This table contains 11 films with (100) faces that contain sulfur. For each, the band gap, surface energy and ionisation energy were calculated with PBEsol in VASP 6.6.1.

```
crystal	crystal structure	film	band gap (eV)	surface energy (J/m²)	ionisation energy (eV)
LaAgSO(100)	P4/nmm	8.1 Å	1.23	0.926	4.05
Pb2SeS(100)	P4/nmm	6.4 Å	0.53	0.513	4.52
Mg2ZnSe2S(100)	Cmc2_1	18.5 Å	2.50	0.502	6.06
PbS2(100)	I4/mcm	12.1 Å	0.33	0.423	4.71
RbLiS(100)	P4/nmm	10.9 Å	2.28	0.416	3.93
Cd5Se2S3(100)	I-4m2	6.3 Å	1.53	0.416	5.68
Ba2ZrS4(100)	I4/mmm	4.9 Å	1.74	0.397	4.80
Zn3SeS2(100)	Imm2	3.9 Å	2.70	0.385	5.97
ZnCd4Se2S3(100)	Imm2	4.1 Å	2.15	0.316	5.93
LiZnPS4(100)	I-4	14.3 Å	2.53	0.313	6.26
Cd2PbS3(100)	Imm2	4.2 Å	2.47	0.271	5.60
```

Ordering the crystals by band gap shows that the ionisation energy is generally higher where the band gap is larger. The tendency does not hold for RbLiS(100) compared with PbS2(100). Although the band gap of RbLiS(100) is larger, at 2.28 eV against 0.33 eV, its ionisation energy of 3.93 eV is lower than the 4.71 eV of PbS2(100). In the table, the ionisation energy of LiZnPS4(100) (6.26 eV) is the highest, and that of RbLiS(100) (3.93 eV) the lowest.